## Calculated density of states near the Fermi level and density for crystals that contain tin

Calculated values only: density of states near the Fermi level and density of 15 crystals that contain tin, obtained with the unnamed code at the r2SCAN level.

| crystal | DOS within 0.2 eV of the Fermi level (states/eV per atom) | density (g/cm³) |
|---|---|---|
| Pt3Sn (Cu3Au type) | 0.278 | 17.925 |
| AuSn (P4/mmm) | 0.432 | 12.023 |
| Ni3Pd3Sn2 (Pm) | 0.494 | 10.590 |
| AgPdSn (I4/mmm) | 0.320 | 9.868 |
| PtSn4 (Ccce) | 0.284 | 9.305 |
| GeSnPb6 (P-42m) | 0.219 | 7.726 |
| Al2SnPbO6 (P4/mmm) | 0.117 | 7.633 |
| ZnAu2SnTe4 (I-42m) | 0.122 | 7.154 |
| LaNiSnH2 (P6_3/mmc) | 0.330 | 7.129 |
| GaSn3 (Fm-3m) | 0.618 | 7.036 |
| GeSn (I-4m2) | 0.406 | 6.888 |
| HgSiSnO (R3m) | 0.120 | 6.534 |
| GeSnC3 (R3m) | 0.047 | 6.009 |
| YScSn (I4/mmm) | 1.154 | 5.257 |
| SiGeSn2 (R3m) | 0.138 | 4.989 |

Plotted against each other, density and density of states near the Fermi level show no clear pattern for these crystals. For ZnAu2SnTe4 the density is 7.154 g/cm³ and for GaSn3 it is 7.036 g/cm³, nearly equal. The density of states near the Fermi level, however, is 0.122 states/eV per atom for ZnAu2SnTe4 and 0.618 states/eV per atom for GaSn3. Of all entries, YScSn has the highest density of states near the Fermi level (1.154 states/eV per atom) and GeSnC3 the lowest (0.047 states/eV per atom).